Using UPET, PET-OMat-S calculations were carried out for 17 crystals of space group R-3m. The table holds their calculated density and volume per atom. The mean atomic mass in the table was not a calculated result but followed from the formula.

| crystal | density (g/cm³) | mean atomic mass (u) | volume per atom (Å³) |
|---|---|---|---|
| VAlC2 | 4.6 | 25.5 | 9.27 |
| Al4InN5 | 5.2 | 29.3 | 9.30 |
| TaVB2 | 9.6 | 63.4 | 11.00 |
| ZnCu6 | 8.7 | 63.8 | 12.13 |
| LiCu | 4.7 | 35.2 | 12.57 |
| Ti4C3 | 4.2 | 32.5 | 12.77 |
| Co3PtSiS2 | 8.2 | 66.3 | 13.37 |
| LaMg2Ni9 | 7.3 | 59.6 | 13.64 |
| CoMo3 | 9.8 | 86.7 | 14.70 |
| Li2NiAg4Pt | 9.4 | 87.4 | 15.51 |
| GaBAs2 | 6.0 | 57.6 | 15.92 |
| Li2Cd4NiPt | 8.8 | 89.7 | 16.91 |
| HfVGe2 | 8.8 | 93.7 | 17.78 |
| HfNb | 11.0 | 135.7 | 20.52 |
| DyAgS2 | 6.4 | 83.6 | 21.56 |
| Na3CuI4 | 4.2 | 80.0 | 31.37 |
| Cs4PBr | 3.3 | 107.1 | 54.44 |

Of all entries, Cs4PBr gave the largest volume per atom (54.44 Å³) and VAlC2 the smallest (9.27 Å³). Where the volume per atom was larger, the mean atomic mass was usually higher too. GaBAs2 (volume per atom 15.92 Å³, mean atomic mass 57.6 u) and Co3PtSiS2 (volume per atom 13.37 Å³, mean atomic mass 66.3 u) did not fit: the crystal with the larger volume per atom had the lower mean atomic mass. Na3CuI4 and Li2Cd4NiPt did not follow the tendency either. Although Na3CuI4 had the larger volume per atom, 31.37 Å³ to 16.91 Å³, its mean atomic mass of 80.0 u was lower than the 89.7 u found for Li2Cd4NiPt.